**Crystals of space group C2/m: density and volume per atom**

For 13 crystals of space group C2/m we calculated the density and volume per atom with PET-MAD-S 1.6 in UPET, and the results are gathered in the table below. The mean atomic mass is not a result of the calculations but follows directly from the chemical formula.

```
crystal,density (g/cm³),volume per atom (Å³),mean atomic mass (u)
CaH2CClO3,2.411,11.840,17
TiAl,3.836,16.201,37
Ba4P2ClF,4.206,32.854,83
Al5Co2,4.470,13.414,36
AlWS4,4.975,18.862,57
Ti4CN3,5.239,9.726,31
Sc3InN4,5.447,11.650,38
Sc2Al3GaIn2N8,5.932,10.188,36
Zr2Ti2NbN5,6.740,10.868,44
Cd5HgTe6,7.148,29.585,127
Ti3Bi4O12,7.918,12.930,62
WMo6,11.366,15.853,109
W2Mo3,13.706,15.884,131
```

Looking at the density, the values span from 2.411 g/cm³ for CaH2CClO3 to 13.706 g/cm³ for W2Mo3. The mean atomic mass and the density broadly move together here, with a higher mean atomic mass typically paired with a higher density. Ba4P2ClF and Sc2Al3GaIn2N8 break the pattern: Ba4P2ClF has the higher mean atomic mass of the two (83 u versus 36 u), and still its density (4.206 g/cm³) is lower than that of Sc2Al3GaIn2N8 (5.932 g/cm³). Because density is the mean atomic mass over the volume per atom, the roomier packing of Ba4P2ClF (32.854 Å³ per atom, against 10.188 Å³ for Sc2Al3GaIn2N8) accounts for its lower density, even though its atoms are heavier. For the 3 crystals that contain tungsten, the density averages 10.016 g/cm³, whereas the other crystals come to 5.335 g/cm³ on average.